Listed below are 7 crystals that contain tellurium with their density and volume per atom, as computed with optB88-vdW in SIESTA.

```
crystal	structure	density (g/cm³)	volume per atom (Å³)
Sc4Ge2Te5Se3	R3m	4.8	29.7
In4Te2SeS	P3m1	5.2	33.0
SiTe2	CdI2 type	5.3	29.4
Sc2GeTe4	I-4m2	5.4	29.8
Te5S3	Pm-3m	5.5	27.6
ZrVTe2S2	P-6m2	5.5	23.1
ReWTe4	P-6m2	9.0	27.1
```

A larger volume per atom tends to accompany a lower density, though not in every case. In4Te2SeS departs from this tendency: its volume per atom is larger than that of Sc4Ge2Te5Se3 (33.0 Å³ against 29.7 Å³), yet its density is higher (5.2 g/cm³ against 4.8 g/cm³).

Although In4Te2SeS has the larger volume per atom, it is the denser of the two because its atoms are heavier on average, with a mean atomic mass of 103 u against 86 u for Sc4Ge2Te5Se3. The volume per atom is largest for In4Te2SeS, at 33.0 Å³, and smallest for ZrVTe2S2, at 23.1 Å³. The calculations do not indicate which of these crystals can actually be made, and certain of them have been described only in theory.